### Computed band gaps of selected crystals of space group I4/m that contain oxygen

This table holds calculated band gaps for 16 crystals of space group I4/m that contain oxygen. The calculations were done in VASP 6.6.1 at the LAK level. The calculations used structures that had first been relaxed with PBEsol. Mind that the mean atomic mass is not calculated here. It is fixed by the chemical formula.

| crystal | mean atomic mass (u) | band gap (eV) |
|---|---|---|
| Sr2ZrTiO6 | 41.0 | 3.326 |
| Ba2CaMoO6 | 50.7 | 2.751 |
| La2ScAlO6 | 44.6 | 4.134 |
| PbTiO3 | 60.6 | 2.700 |
| Ba2CaWO6 | 59.5 | 3.422 |
| Sr2TiPbO6 | 52.6 | 2.317 |
| Sr2TiRuO6 | 42.0 | 0.000 |
| SrTiO3 | 36.7 | 3.301 |
| Sr2HfTiO6 | 49.8 | 3.396 |
| Sr2TaGaO6 | 52.2 | 4.857 |
| Sr2ZrRuO6 | 46.4 | 0.000 |
| Sr2RuSnO6 | 49.1 | 0.319 |
| Ba2CaTeO6 | 53.8 | 4.403 |
| Sr2HfRuO6 | 55.1 | 0.000 |
| Ba2VBiO6 | 63.1 | 1.140 |
| Sr2RuPbO6 | 58.0 | 0.000 |

Two crystals of nearly equal mean atomic mass, Sr2HfTiO6 at 49.8 u and Sr2RuSnO6 at 49.1 u, have a clearly different band gap, namely 3.396 eV and 0.319 eV. In this table, the mean atomic mass and the band gap show no clear relation.